### Sheets that contain antimony: band gap and layer spacing

Calculations with optB88-vdW, run in CP2K, provide the band gap and layer spacing of the 7 sheets that contain antimony in the table below.

<table>
<tr><th>crystal</th><th>form</th><th>band gap (eV)</th><th>layer spacing (Å)</th></tr>
<tr><td>BiSbBr6</td><td>2 layers</td><td>2.48</td><td>6.3515</td></tr>
<tr><td>BiSbTeSe2</td><td>3 layers</td><td>0.50</td><td>9.8971</td></tr>
<tr><td>Sb2S3</td><td>3 layers</td><td>0.43</td><td>9.1914</td></tr>
<tr><td>BiSbTe2Se</td><td>3 layers</td><td>0.39</td><td>10.3007</td></tr>
<tr><td>Sb2Se3</td><td>turned 180°, Se over a deeper Se</td><td>0.39</td><td>9.8124</td></tr>
<tr><td>GeSb2Te2S2</td><td>2 layers</td><td>0.00</td><td>13.4001</td></tr>
<tr><td>GeBiSbTe4</td><td>2 layers</td><td>0.00</td><td>14.4011</td></tr>
</table>

The layer spacing ranges from 6.3515 Å for BiSbBr6 to 14.4011 Å for GeBiSbTe4. As a rule, the layer spacing is smaller where the band gap is larger. BiSbTeSe2 runs against this tendency: its band gap is larger than that of Sb2S3 (0.50 eV against 0.43 eV), yet its layer spacing is larger (9.8971 Å against 9.1914 Å). Crystals that contain tellurium, 4 in this table, reach a mean layer spacing of 11.9998 Å, while the others average 8.4518 Å.